Calculated density and volume per atom of crystals of three elements

For 11 crystals of three elements, the density and volume per atom were calculated with VASP at the PBE+TS level. The results are given in the table. The mean atomic mass is not a result of the calculations but follows directly from the chemical formula.

```
crystal         structure  density (g/cm³)  mean atomic mass (u)  volume per atom (Å³)
BiClO              P4/nmm              7.3                 86.81                  19.8
Sr3SnO              Pm-3m              5.4                 79.51                  24.5
SrAuSi3              I4mm              6.6                 73.77                  18.7
YNi2P2             I4/mmm              6.7                 53.65                  13.3
RbCdF3   cubic perovskite              5.0                 50.97                  17.0
BaTiO3               P4mm              6.2                 46.64                  12.5
CaMn2P2             P-3m1              4.5                 42.38                  15.7
Ti3AlC              Pm-3m              4.5                 36.52                  13.6
NaCrO2               R-3m              4.6                 26.75                   9.6
BPO4                  I-4              2.8                 17.63                  10.6
NaCN                 Imm2              2.0                 16.34                  13.8
```

The density ranges from 2.0 g/cm³ for NaCN to 7.3 g/cm³ for BiClO. A higher mean atomic mass is, in most cases, accompanied by a higher density. Sr3SnO goes against this: its mean atomic mass is higher than that of YNi2P2 (79.51 u against 53.65 u), yet its density is lower (5.4 g/cm³ against 6.7 g/cm³). For Sr3SnO, the mean atomic mass is higher than for YNi2P2, yet the density is lower. This follows from the larger volume per atom of Sr3SnO, with 24.5 Å³ against 13.3 Å³. Since density equals mean atomic mass divided by volume per atom, the heavier mass is more than compensated.